**Calculated density of states near the Fermi level and maximum atomic spin moment of point defects in crystals that contain nickel**

The table reports density of states near the Fermi level and maximum atomic spin moment for 7 point defects in crystals that contain nickel. These values were not measured but calculated, with BEEF-vdW in VASP. The crystal structures had previously been relaxed with r2SCAN.

| crystal | crystal structure | defect | DOS within 0.4 eV of the Fermi level (states/eV per atom) | max. spin moment of an atom (μB) |
|---|---|---|---|---|
| CoNi9Pd2 | P4/mmm | Pd-on-Ni antisite (site 2 of 4), cell of 48 atoms | 1.4 | 1.8 |
| Ni3Pt | Cu3Au type | Ir-doped, cell of 32 atoms | 1.5 | 0.8 |
| Al6Co3NiRu2 | Pmmm | C interstitial, cell of 25 atoms | 0.4 | 0.4 |
| FeNiPt2 | P4/mmm | Mn-doped, cell of 32 atoms | 0.9 | 3.7 |
| Ni8Ge | I4/mmm | H interstitial, cell of 28 atoms | 1.3 | 0.4 |
| MnNi3 | Cu3Au type | Pt-doped, cell of 32 atoms | 1.1 | 3.3 |
| FeNi3 | Cu3Au type | Mn-doped, cell of 32 atoms | 0.9 | 3.1 |

For the crystals considered here, density of states near the Fermi level and maximum atomic spin moment vary largely independently of each other. Values of the density of states near the Fermi level range from 0.4 states/eV per atom for the C interstitial in Al6Co3NiRu2 to 1.5 states/eV per atom for Ir-doped Ni3Pt.